# Lattice parameter a, Debye temperature and bulk modulus of crystals of space group I-4 that contain sulfur

The entries in the table are the lattice parameter a, Debye temperature and bulk modulus of 7 crystals of space group I-4 that contain sulfur, computed with PET-OMat-S in UPET 0.3.1.

```
crystal     a (Å)  elastic Debye temperature (K)  bulk modulus (GPa)
BeSO4        4.61                         567.16                34.1
Li2BeSnS4    5.59                         335.67                43.0
Al2CuAgS4    5.52                         328.63                72.7
ZnAlCdAgS4   5.73                         283.41                62.4
AlTlAg2S4    5.87                         209.59                53.5
TlFeAg2S4    5.80                         192.63                51.1
ScTlAg2S4    5.92                         161.06                50.9
```

The Debye temperature ranges from 161.06 K for ScTlAg2S4 to 567.16 K for BeSO4. As a rule, though not always, a crystal with a larger lattice parameter a has a lower Debye temperature. An exception is found in Li2BeSnS4 and Al2CuAgS4, where the crystal with the larger lattice parameter a, Li2BeSnS4 (5.59 Å against 5.52 Å), has the higher Debye temperature, 335.67 K against 328.63 K.